# Calculated band gap and energy above the bulk for single layers

Calculated band gap and energy above the bulk of 15 single layers are collected in the table. All values were obtained with rev-vdW-DF2 in VASP.

```
crystal     band gap (eV)  energy above the bulk (J/m²)
Cr2Br3Cl3           1.596                          0.22
Nb2PdSe3S3          0.000                          0.38
GePbPBr             0.765                          0.34
GaTlTeSe            1.125                          0.32
ReSnS4              0.000                          0.86
Zr2TiWSe8           0.000                          0.41
GeSn3Se4            0.346                          0.51
Tl2ICl              2.140                          0.28
GeTe3S              0.000                          0.36
YbGePI              1.117                          0.38
Ag2IBr              1.570                          0.23
Cu2TeS              0.000                          0.54
NbS2                0.000                          0.40
Ge2NCl              1.000                          0.28
Cr3InCl4O4          0.966                          0.21
```

The energy above the bulk is highest for ReSnS4 (0.86 J/m²) and lowest for Cr3InCl4O4 (0.21 J/m²). Where the band gap is larger, the energy above the bulk is usually lower.

GeSn3Se4 departs from this trend. Its band gap is larger than that of Nb2PdSe3S3 (0.346 eV against 0.000 eV), yet its energy above the bulk is higher (0.51 J/m² against 0.38 J/m²). Separating the 5 crystals that contain sulfur from the rest gives a mean energy above the bulk of 0.51 J/m² for this group and 0.32 J/m² for the remainder.